Let us work through a set of 13 crystals that contain aluminium. Their static permittivity, volume per atom and band gap were calculated with the unnamed plane-wave code at the PBE+D3(BJ) level and are listed below. The mean atomic mass listed here follows from the formula and does not depend on the calculations.

```
crystal           static relative permittivity  volume per atom (Å³)  band gap (eV)  mean atomic mass (u)
AlCl3 (C2/m)                               5.6                22.474            5.1                  33.3
Al2PBrCl2 (P2/m)                           5.7                26.344            1.9                  39.3
AlBr3 (C2/m)                               6.6                27.141            3.6                  66.7
LiAlS2 (P-4m2)                             7.5                18.395            2.5                  24.5
AlS (P6_3mc)                               7.9                21.413            1.4                  29.5
Li3Al2GaS6 (C2)                            8.1                18.500            2.0                  28.1
Al2SeS (P-3m1)                             8.3                22.960            1.2                  41.2
Li3AlGa2S6 (C2)                            8.7                18.596            1.7                  31.6
AlCuO2 (R-3m)                              9.6                 9.985            1.9                  30.6
Al2O3 (R-3)                                9.6                 9.019            5.9                  20.4
AlCuS2 (R-3m)                              9.8                18.157            1.4                  38.7
AlCuSe2 (R-3m)                            10.7                21.581            1.0                  62.1
GaAlN2 (P4/mmm)                           30.2                 8.880            1.1                  31.2
```

In most rows, the volume per atom is smaller when the static permittivity is higher. This is a tendency rather than a strict rule. Compare AlCuSe2 and LiAlS2. AlCuSe2 has the higher static permittivity, 10.7 against 7.5. But its volume per atom, 21.581 Å³, is larger than the 18.395 Å³ of LiAlS2.